# A table of films with (110) faces that contain sulfur and their minimum direct gap, ionisation energy and mean nearest-neighbour distance

The table lists 7 films with (110) faces that contain sulfur. For each one it gives the minimum direct gap, ionisation energy and mean nearest-neighbour distance. All values were calculated with r2SCAN in GPAW 26.7.0.

```
crystal      crystal structure    film  minimum direct gap (eV)  ionisation energy (eV)  mean nearest-neighbour distance (Å)
SrS(110)             rock salt  12.7 Å                     2.68                   4.279                                2.935
Li2S(110)         antifluorite   6.0 Å                     3.83                   5.551                                2.410
Ga2GeS(110)              I-42d  11.9 Å                     1.24                   5.148                                2.407
Ga2SeS(110)             Pmn2_1  10.4 Å                     1.77                   5.875                                2.337
GaCuS2(110)              I-42d  11.3 Å                     1.65                   5.523                                2.262
ZnS(110)           zinc blende   3.8 Å                     3.34                   6.321                                2.241
BeS(110)           zinc blende  15.5 Å                     3.83                   6.742                                2.082
```

The ionisation energy ranges from 4.279 eV for SrS(110) up to 6.742 eV for BeS(110). Crystals with a larger mean nearest-neighbour distance mostly have a lower ionisation energy. The rule is not strict, though. The tendency does not hold for Li2S(110) and Ga2GeS(110). With 2.410 Å against 2.407 Å, Li2S(110) has the larger mean nearest-neighbour distance, but with 5.551 eV against 5.148 eV, its ionisation energy is higher.